For this report, 18 crystals that contain gallium were studied. Their formation energy and mean nearest-neighbour distance, as calculated with LDA in VASP, are shown in the table. The mean atomic mass is included for comparison. It is found from the formula rather than from the calculations.

| crystal | structure | formation energy (eV/atom) | mean nearest-neighbour distance (Å) | mean atomic mass (u) |
|---|---|---|---|---|
| GaInSbN | P3m1 | 0.0266 | 2.1654 | 80.08 |
| AlGa3Sb4 | Cm | -0.1130 | 2.6242 | 90.40 |
| Ga4BiSb2P | I-4 | -0.1135 | 2.4747 | 95.30 |
| Ga2GeTe2Se2 | I-4m2 | -0.1326 | 2.6064 | 89.32 |
| GaIn7As8 | Pm | -0.2099 | 2.5660 | 92.05 |
| GaIn2As3 | P3m1 | -0.2177 | 2.5197 | 87.35 |
| Ga5PbP4 | R3m | -0.2443 | 2.3673 | 67.97 |
| GaIn4P5 | Cm | -0.2467 | 2.4509 | 68.39 |
| Ga7InAs8 | P3m1 | -0.2812 | 2.4441 | 75.14 |
| La2GaAg4Pb | R-3m | -0.3094 | 2.9021 | 123.28 |
| LiGa2Co | Heusler | -0.3908 | 2.4756 | 51.33 |
| AlGa2P3 | Cm | -0.4768 | 2.3405 | 43.23 |
| Cs4VGaP4 | I222 | -0.5104 | 2.7006 | 77.62 |
| Al3Ga2P5 | R3m | -0.5282 | 2.3461 | 37.53 |
| AlGa2N3 | P3m1 | -1.1176 | 1.9067 | 34.74 |
| GaBiO3 | R3c | -1.8804 | 2.0023 | 65.34 |
| GaIn3O6 | R3 | -1.9888 | 2.0298 | 51.02 |
| TaGaO4 | P1 | -2.6446 | 1.8358 | 52.44 |

There is a general tendency for the mean nearest-neighbour distance and the mean atomic mass to rise together, so a larger mean nearest-neighbour distance usually comes with a higher mean atomic mass. An exception is LiGa2Co: its mean nearest-neighbour distance is larger than that of GaInSbN (2.4756 Å against 2.1654 Å), yet its mean atomic mass is lower (51.33 u against 80.08 u). Cs4VGaP4 and Ga4BiSb2P also go against the tendency. Although Cs4VGaP4 has a larger mean nearest-neighbour distance than Ga4BiSb2P, at 2.7006 Å versus 2.4747 Å, the mean atomic mass of Cs4VGaP4 is lower, with 77.62 u against 95.30 u for Ga4BiSb2P. The mean nearest-neighbour distance ranges from 1.8358 Å for TaGaO4 up to 2.9021 Å for La2GaAg4Pb.